Below are 16 films with (10-10) faces with their band gap and electron affinity. All values were calculated with HSE06 in VASP. The structures had already been relaxed with PBEsol before any of these calculations.

```
crystal           crystal structure                     film  band gap (eV)  electron affinity (eV)
Mg2ZnO3(10-10)                P-3m1                    5.2 Å            2.7                   3.894
CdSe(10-10)                       –  15 Å, Se at the surface            2.0                   4.260
Ge(10-10)                  P6_3/mmc         13.9 Å, H-capped            1.2                   3.449
Sn2PbSe2S(10-10)              P-3m1                    7.3 Å            0.9                   4.274
SiGe5C6(10-10)                 P31m                    9.5 Å            0.9                   4.011
BP(10-10)                  wurtzite                    5.5 Å            1.7                   4.238
HgS(10-10)                   P3_221                    8.3 Å            2.0                   4.287
GaInO3(10-10)              P6_3/mmc                   11.5 Å            2.5                   4.469
BN(10-10)                  wurtzite                   11.0 Å            5.2                   2.034
InSb(10-10)                wurtzite                    4.0 Å            1.8                   3.395
MgZnSe2(10-10)               P6_3mc                   10.6 Å            2.5                   4.177
LiSbTe2(10-10)                P-3m1                   14.8 Å            1.2                   4.011
SnC(10-10)                 wurtzite          6.1 Å, H-capped            3.3                   1.849
GaSb(10-10)                wurtzite                   14.9 Å            1.0                   3.767
Al4As3N(10-10)                    –   14 Å, N at the surface            1.6                   3.576
ZnO(10-10)                 wurtzite                   11.2 Å            2.5                   4.435
```

Comparing electron affinity with band gap across these crystals, I find no recognisable pattern.